**Table of maximum atomic spin moment, formation energy and volume per atom for crystals that contain boron**

Calculated values only: maximum atomic spin moment, formation energy and volume per atom of 12 crystals that contain boron, obtained with VASP at the PBE level. Mean atomic mass follows from the chemical formula alone and is given for comparison.

| crystal | structure | max. spin moment of an atom (μB) | formation energy (eV/atom) | mean atomic mass (u) | volume per atom (Å³) |
|---|---|---|---|---|---|
| Mn3Pd9B5 | P-62m | 3.94 | −0.122 | 69.21 | 12.6 |
| Mn5In3B | P6_3/mcm | 3.16 | 0.186 | 70.00 | 15.6 |
| Zr2Fe8Co13B6 | Fm-3m | 1.71 | −0.237 | 50.35 | 10.4 |
| Y4Co16B3C | P-6m2 | 1.66 | −0.264 | 55.96 | 12.3 |
| Fe3NiB4 | Cm | 1.08 | −0.344 | 33.68 | 8.0 |
| Lu5Fe2B2C5 | Cmmm | 0.99 | −0.216 | 76.30 | 13.3 |
| Cr21Mo2B6 | Fm-3m | 0.80 | −0.145 | 46.51 | 10.8 |
| Lu2Ni21B6 | Fm-3m | 0.00 | −0.366 | 56.81 | 10.3 |
| MgNi3B2 | P6_422 | 0.00 | −0.385 | 37.00 | 10.0 |
| VNiB2 | Pnma | 0.00 | −0.524 | 32.81 | 8.7 |
| V5Ge3B | P6_3/mcm | 0.00 | −0.459 | 53.71 | 12.8 |
| V5B4C2 | Cmmm | 0.00 | −0.546 | 29.27 | 8.5 |

- Mean maximum atomic spin moment: 0.00 μB for the 3 crystals that contain vanadium, 1.48 μB for all others.
- Sorting by maximum atomic spin moment puts the crystals roughly, but not strictly, in order of rising formation energy.
- Compare Y4Co16B3C with Cr21Mo2B6. The maximum atomic spin moment of Y4Co16B3C is 1.66 μB, that of Cr21Mo2B6 0.80 μB, and yet the formation energy of Y4Co16B3C (−0.264 eV/atom) is lower than that of Cr21Mo2B6 (−0.145 eV/atom).

Usually PBE overestimates volumes a little, so the densities are a little low.